Defect formation energy, maximum shift of a host atom and density of states near the Fermi level of point defects in crystals that contain iridium

Calculations with PBEsol in the unnamed plane-wave code gave the defect formation energy, maximum shift of a host atom and density of states near the Fermi level of the 13 point defects in crystals that contain iridium listed here.

\begin{tabular}{lrrrrr}
\hline
crystal & crystal structure & defect & defect formation energy (eV) & max. shift of a host atom (Å) & DOS within 0.4 eV of the Fermi level (states/eV per atom) \\
\hline
Ir & fcc & N interstitial, cell of 28 atoms & 3.43 & 0.205 & 0.898 \\
CoNiIrSi6 & Imm2 & Co interstitial, cell of 37 atoms & -0.19 & 0.123 & 0.246 \\
IrBiO4 & C2/c & Bi vacancy, cell of 35 atoms & 4.48 & 0.254 & 0.629 \\
LaIrSi3 & I4mm & Si vacancy (5-fold site), cell of 44 atoms & 2.23 & 0.119 & 0.322 \\
Ga3Co2Ir & P4/mmm & Ir vacancy, cell of 23 atoms & 0.73 & 0.070 & 0.505 \\
NiIr2Si6 & I4/mmm & Ni-on-Si antisite (next to 2 Ir, 2 Ni and 6 Si), cell of 36 atoms & 1.12 & 0.101 & 0.374 \\
Al4CoCu2Ir & Cmm2 & Co-on-Al antisite (site 2 of 3), cell of 32 atoms & 2.09 & 0.064 & 0.300 \\
LaIr3Ge2 & P6/mmm & La vacancy, cell of 35 atoms & 4.67 & 0.263 & 0.409 \\
Co3Ir & P-6m2 & Co vacancy (next to 12 Co), cell of 35 atoms & 2.36 & 0.043 & 1.202 \\
Ti4Ni3IrSi4 & Pm & Ir-on-Ni antisite (site 3 of 3), cell of 24 atoms & -0.22 & 0.088 & 0.622 \\
Ni3IrSi4 & Pm & Si-on-Ni antisite (site 1 of 3), cell of 32 atoms & 2.18 & 0.272 & 0.306 \\
HfTiIr2Si4 & Pm & Si vacancy (site 4 of 4), cell of 31 atoms & 0.42 & 0.675 & 0.543 \\
Ga3In5Ir4 & P-43m & H interstitial, cell of 49 atoms & 0.12 & 0.149 & 0.462 \\
\hline
\end{tabular}

At 0.675 Å, the Si vacancy in HfTiIr2Si4 showed the largest maximum shift of a host atom of the table. The Co vacancy in Co3Ir showed the smallest maximum shift of a host atom, at 0.043 Å. In these results, maximum shift of a host atom and defect formation energy did not appear to be related in any clear way. The mean maximum shift of a host atom was 0.075 Å for the 4 crystals that contain cobalt, and 0.236 Å for the rest.